Calculations with MACE 0.3.16 at the MACE-MPA-0+D3(BJ) level supply the shear modulus, elastic constant C11 and mean nearest-neighbour distance of the 13 crystals that contain oxygen assembled in the table.

<table>
<tr><th>crystal</th><th>structure</th><th>shear modulus (GPa)</th><th>C11 (GPa)</th><th>mean nearest-neighbour distance (Å)</th></tr>
<tr><td>LuBiS2O</td><td>P4/nmm</td><td>23.13</td><td>138</td><td>2.445</td></tr>
<tr><td>TiSiO4</td><td>F-43m</td><td>25.99</td><td>128</td><td>1.655</td></tr>
<tr><td>Zn3H4O5</td><td>P-3m1</td><td>28.02</td><td>142</td><td>1.360</td></tr>
<tr><td>BaSrSeO</td><td>P4/mmm</td><td>29.80</td><td>95</td><td>2.946</td></tr>
<tr><td>BaSr2Si6N2O12</td><td>P-3</td><td>37.05</td><td>159</td><td>1.771</td></tr>
<tr><td>ScInO3</td><td>R-3c</td><td>47.84</td><td>251</td><td>2.071</td></tr>
<tr><td>TiZn2GeO6</td><td>R3</td><td>51.58</td><td>311</td><td>1.913</td></tr>
<tr><td>Ga2CdO4</td><td>spinel</td><td>53.13</td><td>192</td><td>2.042</td></tr>
<tr><td>LaSc2GaO6</td><td>R3</td><td>66.63</td><td>280</td><td>2.053</td></tr>
<tr><td>AlIn3O6</td><td>R3</td><td>78.44</td><td>310</td><td>1.999</td></tr>
<tr><td>ScNbSiGeO8</td><td>I-4m2</td><td>78.46</td><td>350</td><td>1.761</td></tr>
<tr><td>ScGa3O6</td><td>R-3</td><td>79.76</td><td>331</td><td>1.952</td></tr>
<tr><td>HfAl2SnO6</td><td>P4/mmm</td><td>120.27</td><td>328</td><td>1.984</td></tr>
</table>

In most of these crystals a higher elastic constant C11 is matched by a higher shear modulus, although this holds as a tendency rather than a rule. One pair that goes against it is LuBiS2O and BaSrSeO. Although LuBiS2O has the higher elastic constant C11, 138 GPa compared with 95 GPa, its shear modulus of 23.13 GPa is lower than the 29.80 GPa of BaSrSeO. Likewise, TiZn2GeO6 has a higher elastic constant C11 than LaSc2GaO6, with 311 GPa against 280 GPa, but its shear modulus of 51.58 GPa is nonetheless lower than that of LaSc2GaO6, which is 66.63 GPa. The shear modulus spans the range from 23.13 GPa for LuBiS2O to 120.27 GPa for HfAl2SnO6.